### Calculated elastic constant C11, elastic constant C44 and formation energy across crystals that contain niobium

Here we compare 8 crystals that contain niobium by their elastic constant C11, elastic constant C44 and formation energy. Every value comes from a PET-MAD-S 1.6 calculation in UPET 0.3.1.

| crystal | C11 (GPa) | C44 (GPa) | formation energy (eV/atom) |
|---|---|---|---|
| NbZn2BAs4 (I-4) | 95.5 | 33 | −0.04 |
| NbPtMo2 (P4_2/mmc) | 367.8 | 54 | −0.23 |
| NbWCN (P4/mmm) | 315.3 | 38 | −0.29 |
| TaNb6N7 (R-3m) | 347.9 | 147 | −1.12 |
| Ta5NbN6 (P-62m) | 496.7 | 187 | −1.31 |
| HfTi2Nb2N5 (R-3m) | 385.9 | 171 | −1.64 |
| HfNbN2 (P-6m2) | 486.1 | 166 | −1.65 |
| HfTi2NbN4 (P4mm) | 407.5 | 72 | −1.75 |

Ta5NbN6 has the highest elastic constant C11 in the table, 496.7 GPa, while NbZn2BAs4 has the lowest, 95.5 GPa. Crystals with a higher elastic constant C44 mostly have a higher elastic constant C11 as well. Compare TaNb6N7 with NbPtMo2. The elastic constant C44 is higher for TaNb6N7, 147 GPa against 54 GPa, and still the elastic constant C11 of TaNb6N7 is lower: 347.9 GPa against 367.8 GPa.